### Table of mean nearest-neighbour distance and density of states near the Fermi level for crystals of space group P6/mmm

GPAW was used with r2SCAN to calculate mean nearest-neighbour distance and density of states near the Fermi level. The calculations cover 7 crystals of space group P6/mmm. The table below gives the results. Unlike the other values, the mean atomic mass requires no calculation. The formula determines it.

```
crystal	mean nearest-neighbour distance (Å)	mean atomic mass (u)	DOS within 0.2 eV of the Fermi level (states/eV per atom)
LaPb2	3.33	184	0.63
SiSb	2.79	75	0.46
LaGa2	2.77	93	0.46
CaCu5	2.56	60	0.40
Hf4Al3	2.77	114	0.36
MgB2	2.01	15	0.22
Li2Pt	2.50	70	0.22
```

Crystals with a larger mean nearest-neighbour distance mostly have a higher density of states near the Fermi level as well. Hf4Al3 and CaCu5 are an example of an exception. Although the mean nearest-neighbour distance of Hf4Al3 is larger, at 2.77 Å against 2.56 Å, its density of states near the Fermi level is lower, at 0.36 states/eV per atom against 0.40 states/eV per atom.